### Crystals of three elements and their net spin moment per atom and mean nearest-neighbour distance

The net spin moment per atom and mean nearest-neighbour distance of 7 crystals of three elements were calculated with HSE06 in the unnamed code, and the results are collected in the following table.

| crystal | structure | net moment per atom (μB) | mean nearest-neighbour distance (Å) |
|---|---|---|---|
| NiCuO2 | R-3m | 0.25 | 1.844 |
| V2Zn5Pt | C222 | 0.57 | 2.704 |
| MgVN2 | P3m1 | 0.25 | 2.000 |
| Sr3NiO4 | Pm-3m | 0.25 | 2.486 |
| V3GeS8 | Immm | 0.25 | 2.324 |
| SrFeO3 | cubic perovskite | 0.80 | 2.076 |
| VPbO2 | R-3m | 0.49 | 2.147 |

The mean nearest-neighbour distance shows no systematic dependence on the net spin moment per atom for these crystals. V2Zn5Pt and NiCuO2 mark the two ends of the mean nearest-neighbour distance range, at 2.704 Å and 1.844 Å respectively.